## Computed values for crystals that contain iron: maximum atomic spin moments

With PBE in VASP, the maximum atomic spin moments were calculated for 19 crystals that contain iron. The results are listed in the table. For the structures, an earlier relaxation with PBEsol was used. Unlike the other columns, the mean atomic mass is taken from the formula. No calculation is needed for it.

| crystal | max. spin moment of an atom (μB) | mean atomic mass (u) |
|---|---|---|
| Ca2VFeO6 (P4/mmm) | 2.3 | 28 |
| Ti4MnFeO8 (F-43m) | 4.2 | 31 |
| Fe2N3 (P-3m1) | 2.1 | 31 |
| Ca2NbFeO6 (P4/mmm) | 2.3 | 32 |
| FeNi3B4 (Pm) | 0.8 | 34 |
| Sr4Fe3MoO12 (P4/mmm) | 3.2 | 40 |
| Ca2TaFeO6 (P4/mmm) | 2.4 | 41 |
| Ba2TiFeO6 (P4/mmm) | 2.8 | 47 |
| FeCu6GeS8 (F-43m) | 2.6 | 48 |
| AlFeCo2 (P4/mmm) | 2.7 | 50 |
| Fe4CoNi (Pm) | 2.5 | 57 |
| MnFe4Co3 (P4/mmm) | 2.7 | 57 |
| Li4Fe4BiAs3 (P4mm) | 0.4 | 57 |
| FeNi (Fmmm) | 2.6 | 57 |
| Fe7Co4Ni3 (P4/mmm) | 2.7 | 57 |
| NbFePb2O6 (P4/mmm) | 3.2 | 66 |
| CsSrFe4As4 (C2/m) | 1.4 | 74 |
| MnFe3Ni2Pt2 (Pmmm) | 3.1 | 91 |
| Fe2CoPt2Ir3 (Pmm2) | 2.9 | 142 |

Between maximum atomic spin moment and mean atomic mass, no clear connection appears in this table. The maximum atomic spin moment ranges from 0.4 μB for Li4Fe4BiAs3 to 4.2 μB for Ti4MnFeO8.